## Table of formation energy and mean nearest-neighbour distance: crystals of space group R32

Calculated with r2SCAN in VASP, the formation energy and mean nearest-neighbour distance of 9 crystals of space group R32 are collected in the table below.

```
crystal    formation energy (eV/atom)  mean nearest-neighbour distance (Å)
YScO3                           -3.85                               2.1560
SrTiAl2O6                       -3.12                               1.9085
BaAl2B2O7                       -3.11                               1.5639
KBe2BO3F2                       -3.07                               1.5906
BaTiAl2O6                       -2.99                               1.9238
Cr3Mo3Si2                       -0.18                               2.4077
Cr3Mo3Ge2                        0.01                               2.4370
Cr3Ga2Mo3                        0.03                               2.4404
Cr3Mo3Sn2                        0.29                               2.5286
```

The highest formation energy in the table belongs to Cr3Mo3Sn2, at 0.29 eV/atom, and the lowest to YScO3, at -3.85 eV/atom. Where the formation energy is higher, the mean nearest-neighbour distance is usually larger too. KBe2BO3F2 and YScO3 run against this tendency: KBe2BO3F2 has the higher formation energy (-3.07 eV/atom against -3.85 eV/atom), yet its mean nearest-neighbour distance is smaller, 1.5906 Å against 2.1560 Å. For the rest of the table the mean formation energy is -3.23 eV/atom, compared with 0.04 eV/atom for the 4 crystals that contain molybdenum. The formation energy increases step by step along Cr3Mo3Si2 -0.18 eV/atom, Cr3Mo3Ge2 0.01 eV/atom, Cr3Mo3Sn2 0.29 eV/atom, where only one element changes down a group.